## Crystals that contain cobalt: densities of states near the Fermi level

Below you'll find densities of states near the Fermi level for 15 crystals that contain cobalt. These are calculated values. I used FLEUR MaX-R8.1 with LDA. The structures were relaxed with PBEsol before these calculations. I didn't calculate the mean atomic mass. It's taken from the formula of each crystal.

```json
[
  {"crystal": "ScCoH2", "structure": "Pmmm", "mean atomic mass (u)": 26.5, "DOS within 0.2 eV of the Fermi level (states/eV per atom)": 0.6},
  {"crystal": "Co2NiSi6", "structure": "P-3m1", "mean atomic mass (u)": 38.3, "DOS within 0.2 eV of the Fermi level (states/eV per atom)": 0.2},
  {"crystal": "CoSi2", "structure": "fluorite", "mean atomic mass (u)": 38.4, "DOS within 0.2 eV of the Fermi level (states/eV per atom)": 0.3},
  {"crystal": "Co2RuSi6", "structure": "I4/mmm", "mean atomic mass (u)": 43.0, "DOS within 0.2 eV of the Fermi level (states/eV per atom)": 0.4},
  {"crystal": "AlCoCu", "structure": "Pmmm", "mean atomic mass (u)": 49.8, "DOS within 0.2 eV of the Fermi level (states/eV per atom)": 0.6},
  {"crystal": "ScMnCo", "structure": "Imma", "mean atomic mass (u)": 52.9, "DOS within 0.2 eV of the Fermi level (states/eV per atom)": 1.1},
  {"crystal": "Co2GeP", "structure": "P-6m2", "mean atomic mass (u)": 55.4, "DOS within 0.2 eV of the Fermi level (states/eV per atom)": 0.6},
  {"crystal": "Co2AsP", "structure": "P-6m2", "mean atomic mass (u)": 55.9, "DOS within 0.2 eV of the Fermi level (states/eV per atom)": 0.6},
  {"crystal": "CoNiCu", "structure": "P3m1", "mean atomic mass (u)": 60.4, "DOS within 0.2 eV of the Fermi level (states/eV per atom)": 1.1},
  {"crystal": "CoRuSiGe", "structure": "P4mm", "mean atomic mass (u)": 65.2, "DOS within 0.2 eV of the Fermi level (states/eV per atom)": 0.7},
  {"crystal": "TiTaCo6", "structure": "P-6m2", "mean atomic mass (u)": 72.8, "DOS within 0.2 eV of the Fermi level (states/eV per atom)": 1.2},
  {"crystal": "MnFeCo5Pt", "structure": "Pmmm", "mean atomic mass (u)": 75.1, "DOS within 0.2 eV of the Fermi level (states/eV per atom)": 1.8},
  {"crystal": "Co5CuPt2", "structure": "P3m1", "mean atomic mass (u)": 93.5, "DOS within 0.2 eV of the Fermi level (states/eV per atom)": 0.9},
  {"crystal": "Co2NiPt3", "structure": "C2/m", "mean atomic mass (u)": 127.0, "DOS within 0.2 eV of the Fermi level (states/eV per atom)": 1.1},
  {"crystal": "InCoAu2", "structure": "P3m1", "mean atomic mass (u)": 141.9, "DOS within 0.2 eV of the Fermi level (states/eV per atom)": 0.9}
]
```

If you sort by mean atomic mass, the density of states near the Fermi level mostly rises along with it. A higher mean atomic mass tends to mean a higher density of states near the Fermi level. The trend breaks for CoRuSiGe and ScMnCo. Their mean atomic masses are 65.2 u and 52.9 u, their densities of states near the Fermi level 0.7 states/eV per atom and 1.1 states/eV per atom. So CoRuSiGe has the higher mean atomic mass but a lower density of states near the Fermi level. Another case is InCoAu2 against TiTaCo6. With 141.9 u against 72.8 u, InCoAu2 has the higher mean atomic mass. Even so, its density of states near the Fermi level is lower: 0.9 states/eV per atom for InCoAu2 and 1.2 states/eV per atom for TiTaCo6. For density of states near the Fermi level, MnFeCo5Pt is at the top with 1.8 states/eV per atom. Co2NiSi6 is at the bottom with 0.2 states/eV per atom.